For 14 crystals of space group Pm-3m that contain oxygen, the densities of states near the Fermi level were calculated with HSE06 using the unnamed plane-wave code. The results are collected in the following table. Prior to these calculations, all structures had been relaxed using r2SCAN. The mean atomic mass is not a product of the calculations. It is fixed by the chemical formula.

| crystal | mean atomic mass (u) | DOS within 0.2 eV of the Fermi level (states/eV per atom) |
|---|---|---|
| Ca3ZnO | 40.32 | 0.44 |
| Sc3AlO | 35.57 | 0.55 |
| Ba3MgO | 90.46 | 0.78 |
| La3ZrO | 104.79 | 0.76 |
| Sr3ZnO | 68.85 | 0.64 |
| Ba3ZnO | 98.67 | 0.80 |
| Ca3MgO | 32.11 | 0.40 |
| Ti4O | 41.49 | 0.48 |
| La3SnO | 110.29 | 0.76 |
| Sc3GaO | 44.12 | 0.48 |
| Sr3MgO | 60.63 | 0.55 |
| Sc3InO | 53.14 | 0.53 |
| Hf4O | 145.99 | 0.48 |
| Zr4O | 76.18 | 0.57 |

Ba3ZnO shows the highest density of states near the Fermi level, 0.80 states/eV per atom, whereas Ca3MgO shows the lowest, 0.40 states/eV per atom. There is a general tendency for the density of states near the Fermi level to be higher in crystals whose mean atomic mass is higher. Hf4O and Sr3ZnO run against this tendency. Hf4O has the higher mean atomic mass of the two (145.99 u against 68.85 u), yet its density of states near the Fermi level is lower (0.48 states/eV per atom against 0.64 states/eV per atom). The density of states near the Fermi level increases monotonically in the series Ca3ZnO 0.44 states/eV per atom, Sr3ZnO 0.64 states/eV per atom, Ba3ZnO 0.80 states/eV per atom, in which one element descends through its group.